Here, 7 crystals of three elements are listed with their Young's modulus, elastic constant C13, volume per atom and elastic constant C33. Each value was computed with PET-MAD-S 1.6 in UPET 0.3.1.

| crystal | Young's modulus (GPa) | C13 (GPa) | volume per atom (Å³) | C33 (GPa) |
|---|---|---|---|---|
| TiVC2 (P-4m2) | 207.81 | 158 | 12.3 | 291 |
| Ti3MoC4 (I4/mmm) | 404.43 | 111 | 10.2 | 550 |
| Al3Pd4Pb (R3) | 124.35 | 94 | 16.0 | 192 |
| GaInBi2 (R-3m) | 43.32 | 40 | 28.4 | 55 |
| Cd6Se5S (P3m1) | 43.96 | 36 | 28.2 | 78 |
| NaSbF4 (R-3m) | 71.81 | 34 | 14.1 | 65 |
| LiBiF6 (R-3) | 47.49 | 13 | 13.2 | 59 |

The Young's modulus and the elastic constant C33 seem to rise together. There may be exceptions to this. Comparing NaSbF4 and Cd6Se5S shows an exception. The Young's modulus is higher for NaSbF4 (71.81 GPa) than for Cd6Se5S (43.96 GPa). The elastic constant C33, however, is lower for NaSbF4 (65 GPa) than for Cd6Se5S (78 GPa).